# Table of maximum atomic spin moment and band gap on the k-point mesh for crystals that contain thallium

This table gives calculated values of the maximum atomic spin moment and band gap on the k-point mesh for 10 crystals that contain thallium. The calculations were carried out with r2SCAN in VASP. Before these calculations, the structures had been relaxed with PBE+U. Zero stands for any gap under 0.1 eV. The mean atomic mass is not a result of the calculations. It follows directly from the chemical formula.

| crystal | structure | max. spin moment of an atom (μB) | gap on the k-point mesh (eV) | mean atomic mass (u) |
|---|---|---|---|---|
| MgCrTl2F7 | Ima2 | 2.9 | 2.68 | 56 |
| TlCo5F12 | Cmmm | 2.8 | 0.00 | 40 |
| Tl2Co2O3 | P4_32_12 | 2.5 | 0.79 | 82 |
| RbTl2CoO3 | Pmmn | 2.8 | 1.19 | 86 |
| Sr4V3TlO12 | I4/mmm | 0.9 | 0.31 | 45 |
| TlCoRhF6 | P4_2nm | 2.8 | 1.26 | 53 |
| AlTlNiF6 | P-31c | 1.8 | 2.87 | 45 |
| NaTlFeO3 | Fddd | 4.0 | 0.00 | 55 |
| TlCo2O3 | P-1 | 2.7 | 0.00 | 62 |
| RbMnTlO4 | P1 | 0.9 | 0.12 | 58 |

In this table, the band gap on the k-point mesh and the maximum atomic spin moment show no clear relation to each other.